Calculated density of states near the Fermi level and degree of spin polarisation near the Fermi level of crystals of three elements

The following table gives density of states near the Fermi level and degree of spin polarisation near the Fermi level for each of 15 crystals of three elements, as calculated at the r2SCAN level in VASP.

| crystal | structure | DOS within 0.2 eV of the Fermi level (states/eV per atom) | degree of spin polarisation (%) |
|---|---|---|---|
| LiNdHg2 | Heusler | 1.85 | 54.64 |
| SmGa3Pt | I-4m2 | 0.96 | 55.33 |
| CoPtMo2 | P3m1 | 0.85 | 1.81 |
| SmGa3Cu | I-4m2 | 0.85 | 63.19 |
| Cr3NiPb4 | P-3m1 | 0.62 | 9.42 |
| TiGaO3 | R3c | 0.60 | 99.98 |
| MnGa4Ir3 | Im-3m | 0.57 | 25.29 |
| TaVP2 | P4/mmm | 0.52 | 15.70 |
| MnNi2Si | Heusler | 0.52 | 24.98 |
| Hf2Ru3N5 | I4/mmm | 0.41 | 41.41 |
| GaFeO3 | cubic perovskite | 0.34 | 22.55 |
| Cr3NiSb4 | P-3m1 | 0.33 | 65.74 |
| Sr3Ni2O5 | Immm | 0.24 | 39.27 |
| MnCo2Se4 | C2/m | 0.20 | 97.74 |
| Tl4MoS4 | P-43m | 0.10 | 52.31 |

No clear connection between the degree of spin polarisation near the Fermi level and the density of states near the Fermi level can be seen in these data. The degree of spin polarisation near the Fermi level ranges from 1.81 % for CoPtMo2 to 99.98 % for TiGaO3. The degree of spin polarisation near the Fermi level is almost equal for LiNdHg2 (54.64 %) and SmGa3Pt (55.33 %), whereas the density of states near the Fermi level is 1.85 states/eV per atom for the former and 0.96 states/eV per atom for the latter.